**Point defects in crystals that contain silicon: defect formation energy, maximum shift of a host atom and gap between filled and empty levels**

Listed are 10 point defects in crystals that contain silicon together with their defect formation energy, maximum shift of a host atom and gap between filled and empty levels. The numbers come from calculations with r2SCAN, run in VASP 6.6.1.

| crystal | crystal structure | defect | defect formation energy (eV) | max. shift of a host atom (Å) | gap between filled and empty levels (eV) |
|---|---|---|---|---|---|
| Si5Ge6Sn | Pm | Si-on-Ge antisite (site 6 of 6), cell of 24 atoms | 0.01 | 0.032 | 0.53 |
| Si2GeSn | Pmm2 | Si vacancy (next to 4 Sn), cell of 23 atoms | 1.65 | 0.448 | 0.00 |
| SiGe3 | P-6m2 | Ge vacancy (site 3 of 3), cell of 31 atoms | 2.55 | 0.222 | 0.00 |
| Si3Ge | Pm | Si vacancy (site 1 of 9), cell of 23 atoms | 3.38 | 0.325 | 0.00 |
| Si3Sn | R3m | Sn vacancy, cell of 27 atoms | 3.53 | 0.685 | 0.00 |
| Si2C3 | I-4m2 | C vacancy (site 4 of 4), cell of 49 atoms | 4.05 | 0.223 | 1.09 |
| SiGe | zinc blende | Ge interstitial, cell of 33 atoms | 4.06 | 1.411 | 0.42 |
| Si | diamond | Si interstitial, cell of 55 atoms | 4.16 | 0.082 | 0.00 |
| Si3SnO8 | Cmmm | O vacancy (next to 1 O, 2 Si and 1 Sn), cell of 23 atoms | 4.25 | 0.769 | 3.43 |
| SiGeO4 | Cmmm | O vacancy (next to 2 Ge and 1 Si), cell of 23 atoms | 5.16 | 0.168 | 2.68 |

If you sort the entries by defect formation energy, the maximum shift of a host atom does not follow any clear pattern. Defect energies are given for neutral defects, with atoms exchanged with the pure elements.